# Computed lattice parameter b and Fermi velocity for crystals of space group Immm that contain germanium

For 7 crystals of space group Immm that contain germanium, we calculated the lattice parameter b and Fermi velocity with r2SCAN, using VASP 6.6.1, and the results are collected in the table below.

```
crystal,b (Å),mean Fermi velocity (×10⁵ m/s)
Ti2SiGe,4.42,3.68
Zr2SiGe,5.04,4.72
Ta2GeC,5.34,5.43
Ta2AlGe,4.59,5.84
TiGe2,3.54,6.07
LiGe,5.52,6.57
Ta2SiGe,4.76,7.20
```

Of all the entries, Ta2SiGe reaches the highest Fermi velocity, 7.20 ×10⁵ m/s, whereas Ti2SiGe shows the lowest, 3.68 ×10⁵ m/s. No clear connection between the lattice parameter b and the Fermi velocity emerges from these values.